Outward shift of the neighbours, defect formation energy and maximum shift of a host atom for point defects in crystals that contain lead

The table below lists the outward shift of the neighbours, defect formation energy and maximum shift of a host atom of 6 point defects in crystals that contain lead, calculated with PBEsol in VASP.

```json
[
  {"crystal": "HfTiPb2O6", "crystal structure": "Amm2", "defect": "Hf-on-Pb antisite, cell of 30 atoms", "mean outward shift of neighbours (Å)": -0.300, "defect formation energy (eV)": -1.88, "max. shift of a host atom (Å)": 0.876},
  {"crystal": "Pb2SeS", "crystal structure": "P4/nmm", "defect": "Pb-on-Se antisite, cell of 32 atoms", "mean outward shift of neighbours (Å)": 0.065, "defect formation energy (eV)": 2.80, "max. shift of a host atom (Å)": 0.136},
  {"crystal": "SnPbSe2", "crystal structure": "P4/mmm", "defect": "Pb-on-Se antisite (next to 4 Pb and 2 Sn), cell of 32 atoms", "mean outward shift of neighbours (Å)": 0.075, "defect formation energy (eV)": 2.42, "max. shift of a host atom (Å)": 0.076},
  {"crystal": "SnPb3TeSe2S", "crystal structure": "Pmmm", "defect": "Te-on-S antisite, cell of 32 atoms", "mean outward shift of neighbours (Å)": 0.123, "defect formation energy (eV)": 0.67, "max. shift of a host atom (Å)": 0.128},
  {"crystal": "MgPbO2", "crystal structure": "P4/nmm", "defect": "Pb vacancy, cell of 31 atoms", "mean outward shift of neighbours (Å)": 0.242, "defect formation energy (eV)": 4.20, "max. shift of a host atom (Å)": 0.243},
  {"crystal": "Ag5Pb2O6", "crystal structure": "P-31m", "defect": "Pb vacancy, cell of 25 atoms", "mean outward shift of neighbours (Å)": 0.294, "defect formation energy (eV)": 5.36, "max. shift of a host atom (Å)": 0.323}
]
```

On the whole, the defect formation energy follows the outward shift of the neighbours, with a larger outward shift of the neighbours usually accompanied by a higher defect formation energy. For the Te-on-S antisite in SnPb3TeSe2S and the Pb-on-Se antisite in Pb2SeS, the tendency is reversed. Although the Te-on-S antisite in SnPb3TeSe2S has the larger outward shift of the neighbours (0.123 Å against 0.065 Å), its defect formation energy of 0.67 eV is lower than that of the Pb-on-Se antisite in Pb2SeS, 2.80 eV.